**Change in volume per atom and distance to the site's neighbours for a set of point defects in crystals that contain titanium**

For 14 point defects in crystals that contain titanium, we calculated the change in volume per atom and distance to the site's neighbours using PET-MAD-S 1.6 as implemented in UPET, and the results are collected here.

```
crystal      crystal structure                      defect  change in volume (%)  mean distance to neighbours (Å)
Zr2HfTi2N5                R-3m                       20% C                 1.564                           2.1730
HfTi7Si8                    Pm                    3.12% Al                 0.382                           2.6376
ZrTiN2                   P-6m2  Hf-doped, cell of 36 atoms                -0.241                           2.2289
Ti2PBr                   P-6m2                       25% S                -3.954                           2.6054
Ti4CN3                    Pmmm                     8.33% O                 0.118                           2.2176
TiPdSi2                 P4/mmm                    12.5% Ga                 0.336                           2.7365
Hf2TiC3                 I4/mmm   N-doped, cell of 30 atoms                -0.493                           2.2916
TiNbN2                    P3m1                       25% C                 2.675                           2.0207
TiAl2W3C2                P-3m1                       25% O                -1.739                           2.2001
Hf3Ti4TaSi8                 Pm                    6.25% Al                 0.704                           2.6513
ZrTi3O8                     Pm                     12.5% F                 2.255                           1.9472
ZrTiRuN3                  P3m1                     16.7% S                 8.363                           2.5562
Ti4O5                     I4/m                      25% Cd                11.442                           2.2550
TiSiO4                    Cmmm                     6.25% F                 0.681                           2.0665
```

In this set, the distance to the site's neighbours spans 1.9472 Å (ZrTi3O8 with 12.5% F) to 2.7365 Å (TiPdSi2 with 12.5% Ga). No clear trend links the distance to the site's neighbours to the change in volume per atom within this table. A similar distance to the site's neighbours does not mean a similar change in volume per atom: Hf-doped ZrTiN2 and Ti4O5 with 25% Cd have 2.2289 Å and 2.2550 Å, but -0.241 % and 11.442 %.